## Volume per atom and maximum atomic spin moment of crystals that contain oxygen

This table holds volume per atom and maximum atomic spin moment for 9 crystals that contain oxygen. The values come from PBE+U calculations run in VASP. The mean atomic mass is not a result of the calculations. It follows directly from the formula.

| crystal | volume per atom (Å³) | mean atomic mass (u) | max. spin moment of an atom (μB) |
|---|---|---|---|
| MgMnZn8O10 (P3m1) | 12.57 | 38.11 | 4.6 |
| RbFeSe2O8 (P321) | 17.52 | 35.60 | 4.3 |
| Rb3FeAs2O8 (C2/m) | 16.41 | 42.15 | 4.3 |
| Mg4ScCrO7 (P6_3/mmc) | 11.97 | 23.55 | 3.0 |
| Li2CoGe2O6 (Fdd2) | 12.68 | 28.55 | 2.7 |
| Ba3NbV2O9 (P1) | 14.01 | 50.05 | 1.8 |
| Ba2CaV3O9 (C2/m) | 13.58 | 40.77 | 1.1 |
| Ca3NiBiO6 (C2/c) | 14.71 | 43.99 | 1.0 |
| V2Tl4O7 (P-3m1) | 19.63 | 79.34 | 0.0 |

The volume per atom ranges from 11.97 Å³ for Mg4ScCrO7 up to 19.63 Å³ for V2Tl4O7. In most pairs, the crystal with the larger volume per atom also has the higher mean atomic mass. The tendency does not hold for RbFeSe2O8 and Ba3NbV2O9. The volume per atom of RbFeSe2O8 is larger, at 17.52 Å³ against 14.01 Å³, but its mean atomic mass is lower: 35.60 u against 50.05 u.

Whether all of these crystals can be made is not something these calculations tell us, and some are known only on paper.